Calculated surface energy, band gap and electron affinity for films with (010) faces

The table gives surface energy, band gap and electron affinity for 8 films with (010) faces, calculated with r2SCAN in VASP 6.6.1.

```
crystal,crystal structure,film,surface energy (J/m²),band gap (eV),electron affinity (eV)
Bi2O3(010),P2_1/c,8.1 Å,0.30,2.96,2.3
InAgS2(010),Pna2_1,4.1 Å,0.39,2.34,3.8
Zn2BeSeS2(010),Imm2,16.7 Å,0.57,3.18,2.9
AlGa2In2P5(010),Cm,4.0 Å,0.66,2.23,3.6
Al4As3P(010),Cm,9.9 Å,0.81,2.04,3.7
Ca2Ge(010),Pnma,7.2 Å,0.86,0.24,3.0
Al3As2P(010),Imm2,17.9 Å,0.87,1.34,4.4
Li2TiO3(010),C2/c,8.6 Å,2.27,2.58,4.1
```

The surface energy is highest for Li2TiO3(010) and lowest for Bi2O3(010). Where the electron affinity is larger, the surface energy is mostly higher too. InAgS2(010) and Ca2Ge(010) go against this tendency. The electron affinity of InAgS2(010) is 3.8 eV and that of Ca2Ge(010) is 3.0 eV, but the surface energy of InAgS2(010), 0.39 J/m², is lower than that of Ca2Ge(010), 0.86 J/m².